# Density of states near the Fermi level and work function for a set of films that contain sulfur

Here we collect calculated values of the density of states near the Fermi level and work function for 7 films that contain sulfur. Every value comes from HSE06 calculations run in the unnamed plane-wave code. The crystal structures had been relaxed beforehand with a different method, r2SCAN.

```
crystal,crystal structure,film,DOS within 0.2 eV of the Fermi level (states/eV per atom),work function (eV)
Sc3S2(11-20),R-3m,3.6 Å,0.915,3.070
Sr2FeCuSO3(100),P4/nmm,3.8 Å,0.173,3.021
NbS(10-10),NiAs type,16.9 Å,0.464,3.971
Sc6As2S(110),C2/m,7.0 Å,0.778,3.459
CoS(10-10),NiAs type,5.7 Å,0.282,5.574
Cu2PS4(101),I-42m,13.8 Å,0.645,6.260
V5S4(101),I4/m,11.8 Å,0.346,3.756
```

The density of states near the Fermi level and the work function show no obvious connection across these crystals. For the density of states near the Fermi level, the extremes are Sc3S2(11-20) (0.915 states/eV per atom) and Sr2FeCuSO3(100) (0.173 states/eV per atom), the former being the highest and the latter the lowest.